Calculated Debye temperature, elastic constant C44 and mean nearest-neighbour distance across crystals that contain nitrogen

The table below lists the Debye temperature, elastic constant C44 and mean nearest-neighbour distance of 18 crystals that contain nitrogen, all calculated with PBE in the unnamed plane-wave code.

```json
[
  {"crystal": "Hf2GeN4 (I-42d)", "elastic Debye temperature (K)": 395, "C44 (GPa)": 95, "mean nearest-neighbour distance (Å)": 1.93},
  {"crystal": "ScInN2 (P4/nmm)", "elastic Debye temperature (K)": 601, "C44 (GPa)": 131, "mean nearest-neighbour distance (Å)": 2.25},
  {"crystal": "TiMoN2 (P6_3/mmc)", "elastic Debye temperature (K)": 822, "C44 (GPa)": 214, "mean nearest-neighbour distance (Å)": 2.15},
  {"crystal": "BaCaNCl (R3m)", "elastic Debye temperature (K)": 277, "C44 (GPa)": 20, "mean nearest-neighbour distance (Å)": 2.69},
  {"crystal": "TiN (rock salt)", "elastic Debye temperature (K)": 922, "C44 (GPa)": 167, "mean nearest-neighbour distance (Å)": 2.12},
  {"crystal": "ScN (rock salt)", "elastic Debye temperature (K)": 878, "C44 (GPa)": 167, "mean nearest-neighbour distance (Å)": 2.26},
  {"crystal": "TaN (NiAs type)", "elastic Debye temperature (K)": 565, "C44 (GPa)": 209, "mean nearest-neighbour distance (Å)": 2.22},
  {"crystal": "Zr3Ge3N8 (R-3m)", "elastic Debye temperature (K)": 592, "C44 (GPa)": 83, "mean nearest-neighbour distance (Å)": 2.00},
  {"crystal": "Hf3Si3N8 (P-6)", "elastic Debye temperature (K)": 370, "C44 (GPa)": 33, "mean nearest-neighbour distance (Å)": 1.84},
  {"crystal": "Sc3Ga5N8 (P3m1)", "elastic Debye temperature (K)": 526, "C44 (GPa)": 51, "mean nearest-neighbour distance (Å)": 2.00},
  {"crystal": "CrN (WC type)", "elastic Debye temperature (K)": 959, "C44 (GPa)": 169, "mean nearest-neighbour distance (Å)": 2.02},
  {"crystal": "HfVN2 (P-6m2)", "elastic Debye temperature (K)": 558, "C44 (GPa)": 107, "mean nearest-neighbour distance (Å)": 2.15},
  {"crystal": "ScGaN2 (P3m1)", "elastic Debye temperature (K)": 511, "C44 (GPa)": 53, "mean nearest-neighbour distance (Å)": 2.01},
  {"crystal": "Ti3InN4 (Pm-3m)", "elastic Debye temperature (K)": 714, "C44 (GPa)": 138, "mean nearest-neighbour distance (Å)": 2.19},
  {"crystal": "YSc3GaN5 (R3m)", "elastic Debye temperature (K)": 648, "C44 (GPa)": 94, "mean nearest-neighbour distance (Å)": 2.26},
  {"crystal": "ScAlIn2N4 (P-42m)", "elastic Debye temperature (K)": 459, "C44 (GPa)": 84, "mean nearest-neighbour distance (Å)": 2.02},
  {"crystal": "WN (WC type)", "elastic Debye temperature (K)": 493, "C44 (GPa)": 110, "mean nearest-neighbour distance (Å)": 2.20},
  {"crystal": "Sc2CN (R-3m)", "elastic Debye temperature (K)": 698, "C44 (GPa)": 115, "mean nearest-neighbour distance (Å)": 2.28}
]
```

Crystals with a higher elastic constant C44 tend to have a higher Debye temperature as well, though there are exceptions. Exceptions exist. For WN, the elastic constant C44 is 110 GPa and the Debye temperature 493 K, for Zr3Ge3N8 they are 83 GPa and 592 K, so the elastic constant C44 of WN is higher while its Debye temperature is lower. Hf2GeN4 and Sc3Ga5N8 are another exception: Hf2GeN4 has the higher elastic constant C44 (95 GPa against 51 GPa), yet its Debye temperature is lower (395 K against 526 K). The table spans Debye temperature values from 277 K for BaCaNCl up to 959 K for CrN. The 3 crystals that contain titanium have a mean Debye temperature of 819 K. The rest average 569 K.